**Computed mean nearest-neighbour distance, density and bulk modulus of crystals of space group C2/m**

Calculations with PET-MAD-S 1.6 in UPET supplied the mean nearest-neighbour distance, density and bulk modulus shown here for 12 crystals of space group C2/m.

```
crystal    mean nearest-neighbour distance (Å)  density (g/cm³)  bulk modulus (GPa)
YSc5N6                                   2.214            4.643                 182
ZrHf2SnS8                                2.558            4.846                  45
NaAg4Cl5                                 2.780            4.846                  42
Y2ScAl3N6                                2.134            4.934                 191
NbV2Si6                                  2.556            5.114                 167
YScN2                                    2.285            5.140                 159
Ti4CN3                                   2.115            5.239                 255
SrTaNO2                                  2.118            7.925                 164
WMo5N6                                   2.168           10.361                 298
Hf5NbC6                                  2.287           11.964                 232
WMoN2                                    2.169           12.787                 324
W3Mo4                                    2.735           13.967                 209
```

- Density and bulk modulus tend to rise together here: where the density is higher, the bulk modulus is usually higher too.
- For YScN2 (density 5.140 g/cm³, bulk modulus 159 GPa) and YSc5N6 (density 4.643 g/cm³, bulk modulus 182 GPa), the tendency fails: the higher density belongs to YScN2, yet its bulk modulus is lower.
- SrTaNO2 is another exception: its density is higher than that of Y2ScAl3N6 (7.925 g/cm³ vs. 4.934 g/cm³), yet its bulk modulus is lower (164 GPa vs. 191 GPa).